## Computed effective electron mass and effective hole mass for a set of crystals that contain arsenic

The table holds effective electron mass and effective hole mass for 6 crystals that contain arsenic. The values come from RPBE calculations run in VASP 6.6.1. The crystal structures were relaxed beforehand with PBE. Unlike the other columns, the mean atomic mass needs no calculation beyond the formula.

\begin{tabular}{lrrr}
\hline
crystal & electron mass (mₑ) & mean atomic mass (u) & hole mass (mₑ) \\
\hline
AlGaInAs3 (Imm2) & 0.03 & 72.72 & 0.08 \\
AlIn2As2P (Imm2) & 0.05 & 72.91 & 0.10 \\
Cs3Rb2Ca2As3 (Imm2) & 0.20 & 87.46 & 0.68 \\
Cs4RbCa2As3 (I4/mmm) & 0.21 & 92.20 & 0.76 \\
Cs5Ca2As3 (I4/mmm) & 0.24 & 96.95 & 0.61 \\
Al6AsP5 (P31m) & 0.33 & 32.64 & 0.42 \\
\hline
\end{tabular}

On the whole, sorting by effective hole mass also sorts by mean atomic mass, with some departures. Compare Cs3Rb2Ca2As3 with Cs5Ca2As3: effective hole mass 0.68 mₑ against 0.61 mₑ, mean atomic mass 87.46 u against 96.95 u. The effective hole mass of Cs3Rb2Ca2As3 is larger, yet its mean atomic mass is lower. The 3 crystals that contain calcium have a mean effective hole mass of 0.68 mₑ, the others one of 0.20 mₑ. Of all entries, Cs4RbCa2As3 has the largest effective hole mass, at 0.76 mₑ, and AlGaInAs3 the smallest, at 0.08 mₑ.